The following 9 crystals that contain iridium were calculated with PBE in VASP, and the table reports their density, net spin moment per atom, mean nearest-neighbour distance and formation energy.

```json
[
  {"crystal": "Sr2MgIrO6", "structure": "Fm-3m", "density (g/cm³)": 6.4, "net moment per atom (μB)": 0.176, "mean nearest-neighbour distance (Å)": 2.126, "formation energy (eV/atom)": -2.07},
  {"crystal": "Ba2MgIrO6", "structure": "Fm-3m", "density (g/cm³)": 7.1, "net moment per atom (μB)": 0.268, "mean nearest-neighbour distance (Å)": 2.167, "formation energy (eV/atom)": -2.05},
  {"crystal": "Nb2IrRuO8", "structure": "Cmmm", "density (g/cm³)": 7.3, "net moment per atom (μB)": 0.075, "mean nearest-neighbour distance (Å)": 2.018, "formation energy (eV/atom)": -1.78},
  {"crystal": "IrWO5", "structure": "Amm2", "density (g/cm³)": 8.1, "net moment per atom (μB)": 0.000, "mean nearest-neighbour distance (Å)": 1.907, "formation energy (eV/atom)": -1.38},
  {"crystal": "Na4IrRuO6", "structure": "C2", "density (g/cm³)": 5.7, "net moment per atom (μB)": 0.249, "mean nearest-neighbour distance (Å)": 2.126, "formation energy (eV/atom)": -1.28},
  {"crystal": "Al6CoIr5", "structure": "Cmmm", "density (g/cm³)": 12.2, "net moment per atom (μB)": 0.052, "mean nearest-neighbour distance (Å)": 2.563, "formation energy (eV/atom)": -0.89},
  {"crystal": "TaCo3Ir3Mo", "structure": "Pm", "density (g/cm³)": 15.9, "net moment per atom (μB)": 0.102, "mean nearest-neighbour distance (Å)": 2.600, "formation energy (eV/atom)": -0.33},
  {"crystal": "FeNi2Ir", "structure": "Pmm2", "density (g/cm³)": 12.5, "net moment per atom (μB)": 1.046, "mean nearest-neighbour distance (Å)": 2.532, "formation energy (eV/atom)": -0.05},
  {"crystal": "Co3Ir", "structure": "P6_3/mmc", "density (g/cm³)": 13.0, "net moment per atom (μB)": 1.236, "mean nearest-neighbour distance (Å)": 2.524, "formation energy (eV/atom)": 0.01}
]
```

Of all entries, Co3Ir shows the highest formation energy (0.01 eV/atom). At the other end stands Sr2MgIrO6, with −2.07 eV/atom. Taken as a whole, the entries with a higher formation energy also show a higher density in most cases. Na4IrRuO6 and Ba2MgIrO6 run counter to this tendency. Na4IrRuO6 has the higher formation energy of the two, −1.28 eV/atom against −2.05 eV/atom, but a lower density, 5.7 g/cm³ against 7.1 g/cm³. Splitting the table by whether the crystals contain oxygen gives mean formation energies of −1.71 eV/atom for those 5 and −0.32 eV/atom for the rest.